8 films that contain bismuth, each with its mean nearest-neighbour distance and band gap. The numbers come from my PBE+D3(BJ) calculations in CP2K.

\begin{tabular}{lrrrr}
\hline
crystal & crystal structure & film & mean nearest-neighbour distance (Å) & band gap (eV) \\
\hline
SrBi3(111) & – & 12 Å, Bi at the surface & 3.45 & 0.000 \\
Sr2Tl3Bi3(111) & – & 12 Å, Tl at the surface & 3.44 & 0.000 \\
Sr2Sn3Bi3(111) & – & 12 Å, Sn at the surface & 3.30 & 0.000 \\
Sr2Bi3P3(111) & – & 12 Å, P at the surface & 2.94 & 0.000 \\
BiSb3Te4Se2(010) & Cm & 4.2 Å & 2.74 & 1.226 \\
AlGaBiAs(11-20) & R3m & 8.6 Å & 2.54 & 0.658 \\
LaBiSe2O(100) & P4/nmm & 8.2 Å & 2.54 & 0.686 \\
Bi2TeO2(101) & I4/mmm & 7.6 Å & 2.40 & 0.937 \\
\hline
\end{tabular}

Crystals with a larger band gap mostly have a smaller mean nearest-neighbour distance. Compare BiSb3Te4Se2(010) and AlGaBiAs(11-20). The band gap of BiSb3Te4Se2(010) is larger (1.226 eV against 0.658 eV), but its mean nearest-neighbour distance, 2.74 Å, is larger than that of AlGaBiAs(11-20), 2.54 Å. SrBi3(111) has the largest mean nearest-neighbour distance in the table, 3.45 Å. Bi2TeO2(101) has the smallest, 2.40 Å.